**Table of band gap and effective hole mass for crystals that contain nitrogen**

For 11 crystals that contain nitrogen, the band gap and effective hole mass were calculated at the PBE level using CP2K 2026.2. The results are collected in the following table. These calculations start from structures relaxed with PBEsol. The mean atomic mass follows from the formula alone and is not computed.

```
crystal	structure	band gap (eV)	mean atomic mass (u)	hole mass (mₑ)
Y4InN5	R-3m	0.7	54.0	0.45
ZrCdN2	R-3m	1.8	57.9	0.60
Sc2GaBiN4	C2/m	1.1	53.1	0.50
ScGaB2N4	P-42m	2.3	24.0	1.21
HfSnN2	Ima2	1.6	81.3	0.70
YSc2Ga4InN8	I-4m2	1.5	42.8	1.45
Y3Al2InN6	P3m1	1.3	43.3	0.50
B2PN	P-4m2	0.5	16.7	0.27
ScAlN2	Pm	0.7	25.0	0.46
InAlN2	Pm	1.7	42.5	0.75
ScN	P6_3/mmc	0.4	29.5	0.34
```

Crystals with a larger band gap tend to have a larger effective hole mass as well. Compare ZrCdN2 and YSc2Ga4InN8: the band gap is 1.8 eV for ZrCdN2 and 1.5 eV for YSc2Ga4InN8, so ZrCdN2 has the larger band gap. Its effective hole mass, however, is smaller: 0.60 mₑ against 1.45 mₑ. Reading down the effective hole mass column, the largest value is that of YSc2Ga4InN8, 1.45 mₑ, and the smallest value is that of B2PN, 0.27 mₑ. For the 3 entries that contain gallium, the effective hole mass averages 1.05 mₑ. For all other entries it averages 0.51 mₑ.